The maximum atomic spin moments of 7 crystals of two elements appear in the table that follows. They come from calculations with PBE, carried out in GPAW. The crystal structures had been relaxed beforehand with rev-vdW-DF2. The mean atomic mass is simply worked out from the formula, and so stands apart from the calculated values.

```
crystal            max. spin moment of an atom (μB)  mean atomic mass (u)
FeBr2 (CdI2 type)                             3.362                 71.88
VBr3 (R-3)                                    1.855                 72.66
CoBr2 (CdI2 type)                             2.372                 72.91
CrBr3 (R-3)                                   2.761                 72.93
CuBr2 (CdI2 type)                             0.000                 74.45
NiBr3 (R-3)                                   0.715                 74.60
VTe2 (P6_3/mmc)                               0.850                102.05
```

The largest maximum atomic spin moment in the table belongs to FeBr2, at 3.362 μB, and the smallest to CuBr2, at 0.000 μB. The maximum atomic spin moment and the mean atomic mass broadly move in opposite directions: the crystals with a larger maximum atomic spin moment are, for the most part, those with a lower mean atomic mass. Compare CrBr3 with VBr3: CrBr3 has the larger maximum atomic spin moment, 2.761 μB as against 1.855 μB, and yet its mean atomic mass (72.93 u) is higher than that of VBr3 (72.66 u). Likewise, VTe2 has a larger maximum atomic spin moment than CuBr2 (0.850 μB and 0.000 μB respectively), while its mean atomic mass is higher (102.05 u and 74.45 u).